For 8 crystals that contain niobium, the Fermi velocity and formation energy given below were obtained from LDA calculations carried out in ABINIT. Of the quantities in the table, the mean atomic mass alone is fixed by the formula and is not a calculated result.

| crystal | structure | mean atomic mass (u) | mean Fermi velocity (×10⁵ m/s) | formation energy (eV/atom) |
|---|---|---|---|---|
| NbWMo2 | Heusler | 117.16 | 6.9 | -0.11 |
| TaNbP2 | P3m1 | 83.95 | 2.2 | -0.15 |
| TaNbC2 | P-6m2 | 74.47 | 6.1 | -0.45 |
| HfNbC2 | P4/mmm | 73.85 | 7.1 | -0.87 |
| NbN | zinc blende | 53.46 | 3.9 | -1.06 |
| NbN | wurtzite | 53.46 | 3.4 | -1.11 |
| NbN | rock salt | 53.46 | 9.1 | -1.42 |
| NbVN2 | P-6m2 | 42.97 | 2.5 | -1.54 |

The highest formation energy in the table belongs to NbWMo2 (-0.11 eV/atom), the lowest formation energy to NbVN2 (-1.54 eV/atom). Formation energy and mean atomic mass are positively correlated in this set: crystals whose formation energy is higher mostly have a higher mean atomic mass. Averaged over the 4 crystals that contain nitrogen, the formation energy is -1.28 eV/atom. For the remaining crystals the mean is -0.40 eV/atom.